Results for crystals with the rock-salt structure that contain oxygen: band gaps

The table lists the band gaps of 6 crystals with the rock-salt structure that contain oxygen, calculated with WC in FLEUR. The crystal structures were relaxed beforehand with PBE. Mean atomic masses follow from the composition and are not outputs of the calculations.

| crystal | band gap (eV) | mean atomic mass (u) |
|---|---|---|
| MgO | 4.425 | 20 |
| CaO | 3.567 | 28 |
| MnO | 0.000 | 35 |
| CdO | 0.000 | 64 |
| BaO | 2.071 | 77 |
| NdO | 0.000 | 80 |

A higher mean atomic mass mostly goes with a smaller band gap. Compared with MnO, BaO has a higher mean atomic mass, 77 u against 35 u, and nevertheless a larger band gap, 2.071 eV against 0.000 eV. Measured band gaps are typically larger than those obtained with WC.